Table of crystals that contain germanium with volume per atom and formation energy

The table lists volume per atom and formation energy for 11 crystals that contain germanium. I calculated all values with LDA in CP2K 2026.2.

| crystal | volume per atom (Å³) | formation energy (eV/atom) |
|---|---|---|
| Mg2CuGeO4 (Cm) | 10.03 | -1.8242 |
| SiGe2Sn3N8 (C2) | 12.31 | -0.3248 |
| Si3GeC2 (P2_1) | 12.75 | 0.1539 |
| Si5Ge2SnC4 (R3) | 13.87 | 0.2953 |
| Ge2Sb2O5 (P-3m1) | 14.03 | -0.8562 |
| Si2GeC (P-4m2) | 14.53 | 0.3008 |
| Al2Ge2S5 (P-3m1) | 18.02 | -0.7886 |
| ZrGeSb (P4/nmm) | 20.22 | -0.6745 |
| ScGeSbS4 (I-4m2) | 20.82 | -0.8750 |
| ZnSiGe2Te2 (R3m) | 25.34 | 0.0418 |
| InGe2SbTe5 (R3m) | 28.60 | -0.1273 |

The volume per atom and the formation energy show no clear connection here.